For this exercise we take 16 crystals that contain platinum and tabulate their maximum atomic spin moments, values that were calculated with PBE using VASP. The crystal structures used here had been relaxed beforehand with another method, PBEsol. Only the mean atomic mass does not stem from the calculations, since the formula already determines it.

```
crystal	max. spin moment of an atom (μB)	mean atomic mass (u)
Co2Ni5Pt (P4/mmm)	1.71	75.80
Ni8Pd3Pt (C2/m)	0.75	81.99
FeCoPt6 (P4mm)	3.19	160.66
MnFe2Ni6Pt3 (Pmm2)	3.44	92.00
FePd2Pt (F-43m)	3.22	115.94
MnFe4Pt5 (P2/m)	3.48	125.37
Co4NiAg2Pt (P4/mmm)	1.74	88.16
Fe4Pt (I4/mmm)	2.74	83.69
FePt3 (P4/mmm)	3.25	160.27
Co2Cu4Pt (R3m)	1.71	81.02
MnCoPt6 (P4mm)	3.67	160.54
MnFe3Co2Pt2 (Pmmm)	3.00	91.31
Fe2Ni9Pt (P4/mmm)	2.82	69.58
Fe2Co3Pt3 (P-4m2)	2.94	109.22
FeCoNiPt (Pmmm)	2.88	92.14
Fe4Co3Pt (P4/mmm)	2.81	74.41
```

Of all the crystals in the table, MnCoPt6 has the largest maximum atomic spin moment, 3.67 μB, and Ni8Pd3Pt the smallest, 0.75 μB. The mean atomic mass and the maximum atomic spin moment tend to rise together: where the mean atomic mass is higher, the maximum atomic spin moment is usually larger too.

Ni8Pd3Pt and Fe2Ni9Pt go against this tendency. Ni8Pd3Pt has the higher mean atomic mass (81.99 u against 69.58 u), yet its maximum atomic spin moment is smaller: 0.75 μB against 2.82 μB. The 11 crystals that contain iron have a mean maximum atomic spin moment of 3.07 μB, while the others average 1.92 μB.